## Calculated density, mean nearest-neighbour distance and net spin moment per atom for crystals that contain silver

For 8 crystals that contain silver, we calculated the density, mean nearest-neighbour distance and net spin moment per atom with r2SCAN+rVV10 in the unnamed code, and the results are gathered in the table below. Unlike the other columns, the mean atomic mass needs no calculation of the crystal. The formula fixes it.

\begin{tabular}{lrrrrr}
\hline
crystal & structure & density (g/cm³) & mean atomic mass (u) & mean nearest-neighbour distance (Å) & net moment per atom (μB) \\
\hline
Al2CoAg & P4/mmm & 6.71 & 55.19 & 2.540 & 0.2 \\
NiAgO2 & R-3m & 7.37 & 49.64 & 1.976 & 0.2 \\
Ag2ReCl6 & R-3 & 5.03 & 68.29 & 2.405 & 0.3 \\
KMnAgCl6 & P312 & 2.86 & 46.07 & 2.420 & 0.3 \\
TmInAg2 & Heusler & 10.09 & 124.87 & 2.989 & 0.4 \\
CrAgTe2 & R3m & 6.67 & 103.77 & 2.720 & 0.8 \\
MnAg2Sn & Heusler & 8.91 & 97.35 & 2.867 & 1.1 \\
GdAg & CsCl type & 9.23 & 132.56 & 3.141 & 3.8 \\
\hline
\end{tabular}

There is a general tendency for the net spin moment per atom to be larger in crystals whose mean nearest-neighbour distance is larger. An exception appears with Al2CoAg and Ag2ReCl6. The net spin moment per atom of Al2CoAg is smaller (0.2 μB, against 0.3 μB for Ag2ReCl6), even though Al2CoAg has the larger mean nearest-neighbour distance (2.540 Å, against 2.405 Å).